Elastic constant C11, elastic constant C33 and Fermi velocity for crystals that contain chromium

The elastic constant C11, elastic constant C33 and Fermi velocity of 10 crystals that contain chromium were calculated with PBEsol in the unnamed code and are listed below. Mean atomic mass: taken from the formula, not from the calculations.

```
crystal  structure  C11 (GPa)  mean atomic mass (u)  C33 (GPa)  mean Fermi velocity (×10⁵ m/s)
TiCrSb2      P-3m1      141.8                  85.8     137.83                           2.319
Cr2Al       I4/mmm      363.9                  43.7     303.87                           2.699
ZrCrN2       P-3m1      379.5                  42.8     586.95                           2.921
CrAuS2        R-3m      119.4                  78.3     128.22                           2.955
NbCrC2      P4/mmm      518.9                  42.2     606.93                           3.195
TaCrN2        I4mm      461.9                  65.2     168.86                           3.211
CrMoC2      P4/mmm      522.6                  43.0     718.63                           3.310
HfCrCN      P4/mmm      510.5                  64.1     484.97                           3.772
TaCrC2        R-3m      528.8                  64.2     510.83                           3.885
ZrCrN2      P4/mmm      470.7                  42.8     557.24                           5.803
```

- In most cases, the crystal with the higher elastic constant C33 has the lower mean atomic mass.
- Counterexample: TaCrC2 and Cr2Al. Elastic constant C33: 510.83 GPa and 303.87 GPa. Mean atomic mass: 64.2 u and 43.7 u. So TaCrC2 has the higher elastic constant C33 and yet the higher mean atomic mass.
- The highest elastic constant C33 belongs to CrMoC2, at 718.63 GPa. The lowest belongs to CrAuS2, at 128.22 GPa.